The table holds calculated energy above the bulk and minimum direct gap for 8 sheets that contain iodine. The method was LDA, and the program was CP2K 2026.2.

\begin{tabular}{lrrr}
\hline
crystal & form & energy above the bulk (J/m²) & minimum direct gap (eV) \\
\hline
YBiI6 & 2 layers & 0.13 & 2.9 \\
CdI2 & 3 layers & 0.12 & 2.4 \\
BiI3 & 3 layers & 0.14 & 2.3 \\
SbI3 & 3 layers & 0.15 & 2.0 \\
CaSnI2F2 & 2 layers & 0.20 & 1.8 \\
TiPbI3Cl3 & 2 layers & 0.15 & 1.1 \\
TiAsI & single layer & 0.32 & 0.8 \\
Cd2AsI & single layer & 0.18 & 0.3 \\
\hline
\end{tabular}

The energy above the bulk and the minimum direct gap mostly move in opposite ways. A crystal with a higher energy above the bulk usually has a smaller minimum direct gap. YBiI6 has a higher energy above the bulk than CdI2 (0.13 J/m² against 0.12 J/m²). Yet its minimum direct gap is larger: 2.9 eV against 2.4 eV. TiAsI has the highest energy above the bulk in the table, 0.32 J/m². The lowest energy above the bulk belongs to CdI2, with 0.12 J/m².